# Density of states near the Fermi level, lattice parameter a and formation energy of crystals of space group Pm-3n

This table gives 6 crystals of space group Pm-3n with their density of states near the Fermi level, lattice parameter a and formation energy, calculated in VASP 6.6.1 with LAK.

```
crystal  DOS within 0.2 eV of the Fermi level (states/eV per atom)  a (Å)  formation energy (eV/atom)
Ti3Sb                                                          1.6   5.26                       -0.33
Zr3Sn                                                          1.3   5.73                       -0.31
Mo3Si                                                          0.5   4.94                       -0.29
Mo3Sn                                                          0.6   5.17                        0.10
Re3Si                                                          0.8   4.86                        0.21
Re3Sn                                                          1.0   5.08                        0.71
```

Lattice parameter a tends to be smaller where formation energy is higher. Compare Zr3Sn and Ti3Sb. Zr3Sn has a higher formation energy (-0.31 eV/atom vs -0.33 eV/atom), but its lattice parameter a is larger: 5.73 Å vs 5.26 Å. Re3Sn has the highest formation energy at 0.71 eV/atom. Ti3Sb has the lowest formation energy at -0.33 eV/atom.